**Survey of effective hole mass and volume per atom in crystals of space group R3m**

Here are 8 crystals of space group R3m with their effective hole mass and volume per atom. Every value was computed with PBEsol, and the runs were done in CP2K.

| crystal | hole mass (mₑ) | volume per atom (Å³) |
|---|---|---|
| MgZnTe2 | 0.237 | 31.086 |
| Zn2Cd2HgS5 | 0.261 | 22.915 |
| CdPbSeS | 0.404 | 24.522 |
| HfTiPb2O6 | 0.477 | 13.165 |
| TiSiC2 | 1.376 | 11.673 |
| SrZrHfPbO6 | 1.477 | 14.182 |
| BaTiO3 | 1.487 | 13.028 |
| Rb2TeBr3Cl3 | 1.663 | 32.528 |

The volume per atom does not follow the effective hole mass in any obvious way here.